**Worked example: outward shift of the neighbours and maximum shift of a host atom of point defects in crystals that contain arsenic**

Here we look at 11 point defects in crystals that contain arsenic. Their outward shift of the neighbours and maximum shift of a host atom were calculated with PBEsol, using GPAW, and are collected in the table.

\begin{tabular}{lrrrr}
\hline
crystal & crystal structure & defect & mean outward shift of neighbours (Å) & max. shift of a host atom (Å) \\
\hline
BaCu4As2 & R-3m & As vacancy, cell of 27 atoms & -0.14 & 1.3 \\
Li6SbAs & R-3m & Sb vacancy, cell of 31 atoms & 0.04 & 0.2 \\
Al2AsP & P3m1 & P vacancy, cell of 35 atoms & -0.22 & 0.6 \\
NaMnAs & P4/nmm & Na-on-As antisite, cell of 24 atoms & -0.07 & 0.3 \\
Ga3Bi2As & Imm2 & Ga-on-As antisite, cell of 30 atoms & -0.03 & 0.1 \\
BeGeAsP & R3m & As-on-Ge antisite, cell of 28 atoms & 0.06 & 0.1 \\
In2AsP & P3m1 & As vacancy, cell of 35 atoms & -0.25 & 0.5 \\
Al5As4P & R3m & As vacancy (site 1 of 4), cell of 39 atoms & -0.25 & 0.5 \\
AlGa5As6 & R3 & As-on-Ga antisite (site 1 of 3), cell of 24 atoms & 0.12 & 0.1 \\
AlAs & zinc blende & Al vacancy, cell of 31 atoms & -0.17 & 0.2 \\
GaAs & R-3m & Ga-on-As antisite, cell of 28 atoms & -0.01 & 0.0 \\
\hline
\end{tabular}

On the whole, the outward shift of the neighbours decreases as the maximum shift of a host atom increases. Check the As vacancy in BaCu4As2 and the As vacancy in In2AsP for yourself. The As vacancy in BaCu4As2 has the larger maximum shift of a host atom (1.3 Å, against 0.5 Å for the As vacancy in In2AsP), yet its outward shift of the neighbours (−0.14 Å) is larger than that of the As vacancy in In2AsP (−0.25 Å).